Calculated mean nearest-neighbour distance and surface energy of films that contain cobalt

Calculated values of mean nearest-neighbour distance and surface energy are given below for 20 films that contain cobalt. All calculations were performed with PBE in the unnamed code.

```
crystal          crystal structure    film  mean nearest-neighbour distance (Å)  surface energy (J/m²)
CrCo2Si(110)               Heusler   8.0 Å                                2.357                   2.19
Al3CoNiPt(110)                C2/m  14.6 Å                                2.463                   1.56
TiCo6Ge6(10-11)             P6/mmm  11.4 Å                                2.402                   1.50
Ti2MnCo(110)                P4/mmm   4.2 Å                                2.415                   2.23
CoNiSi2(001)                  P2_1   4.5 Å                                2.290                   1.29
CoAu(110)                   P4/mmm   5.9 Å                                2.671                   1.37
CoSi2(111)                fluorite  15.5 Å                                2.307                   1.43
Al2Co(001)                  I4/mmm  16.6 Å                                2.500                   1.66
TiCo(110)                CsCl type   8.4 Å                                2.481                   1.83
Co3Ge2(11-20)                P-6m2   7.9 Å                                2.359                   1.42
Co3Mo(0001)               P6_3/mmc   6.1 Å                                2.475                   2.61
CoRh(11-20)                WC type   4.0 Å                                2.409                   2.29
CoWP(001)                     Pnma   6.7 Å                                2.252                   2.45
Na2CoRuO4(010)                C2/m   6.1 Å                                2.028                   1.03
Al2CoRh(110)                P4/mmm   4.2 Å                                2.473                   2.07
Fe2CoPt(010)                  Immm   6.4 Å                                2.477                   1.91
Co2Cu(001)                    P2/m   6.2 Å                                2.434                   1.62
Al2CoNi(110)                P4/mmm   6.1 Å                                2.446                   1.78
CrCoSi2(001)                  P2_1   4.6 Å                                2.336                   2.09
Fe3CoNi2(110)                 Pmmm   6.2 Å                                2.486                   2.15
```

No clear relation between the mean nearest-neighbour distance and the surface energy is seen in this table.